Point defects in crystals that contain gallium: maximum gap near the Fermi level and distance to the site's neighbours

Below are 8 point defects in crystals that contain gallium with their maximum gap near the Fermi level and distance to the site's neighbours, all computed with PBE using VASP.

```
crystal    crystal structure                      defect  max. gap near the Fermi level (eV)  mean distance to neighbours (Å)
AlGa2P3                 C2/m                     8.33% C                               0.476                             2.01
Li2AlGaO4             C222_1  Sn-doped, cell of 32 atoms                               2.603                             2.09
ScGa2InO6                 R3                      25% Sn                               1.861                             2.22
ScGaO3                   R3c  Sn-doped, cell of 40 atoms                               2.756                             2.22
Ga3AlN4                 P3m1  As-doped, cell of 32 atoms                               0.631                             2.25
Al2GaAs2P                 Pm  Ge-doped, cell of 24 atoms                               0.885                             2.47
Ga7Te10                  R32  Sb-doped, cell of 34 atoms                               0.908                             2.68
Ga3In2P5                  Cm                    11.1% Pb                               0.521                             2.69
```

The table shows no clear relation between maximum gap near the Fermi level and distance to the site's neighbours. The distance to the site's neighbours is largest for Ga3In2P5 with 11.1% Pb (2.69 Å) and smallest for AlGa2P3 with 8.33% C (2.01 Å). If the table is split, the 4 crystals that contain aluminium come to a mean distance to the site's neighbours of 2.21 Å, the rest to 2.45 Å.